## Minimum direct gap and volume per atom of crystals that contain tin

Minimum direct gap and volume per atom, calculated with optB88-vdW in VASP, for 11 crystals that contain tin. Values are below.

```
crystal     structure  minimum direct gap (eV)  volume per atom (Å³)
SnBiSbTe4         R3m                     0.29                 34.12
SnPb5TeSe5       P3m1                     0.34                 30.23
SnAsBr           P3m1                     0.79                 28.96
SnSe2       CdI2 type                     0.63                 26.78
SnSeS            P3m1                     1.01                 25.04
Si3Sn             R3m                     0.28                 23.96
SnS2           P6_3mc                     1.33                 23.48
SnS2        CdI2 type                     1.46                 23.41
Na2BeSnS4         I-4                     2.20                 22.50
BeAg2SnS4         I-4                     0.85                 21.49
Li2BeSnS4         I-4                     2.36                 19.83
```

Most crystals here follow one pattern. The larger the volume per atom, the smaller the minimum direct gap. A few break it. One case that does not fit: SnAsBr against Si3Sn. The volume per atom of SnAsBr is larger (28.96 Å³ against 23.96 Å³). Its minimum direct gap is larger (0.79 eV against 0.28 eV). A further exception is SnS2 (P6_3mc) versus BeAg2SnS4. SnS2 (P6_3mc) has volume per atom 23.48 Å³ and minimum direct gap 1.33 eV. BeAg2SnS4 has volume per atom 21.49 Å³ and minimum direct gap 0.85 eV. The larger volume per atom goes with the larger minimum direct gap here too. SnBiSbTe4 has the largest volume per atom in the table, 34.12 Å³. Li2BeSnS4 has the smallest, 19.83 Å³. 6 crystals contain sulfur. Their mean volume per atom is 22.62 Å³. The others average 28.81 Å³. Whether each of these crystals can be made is open. These calculations don't answer it, and some crystals exist only on paper.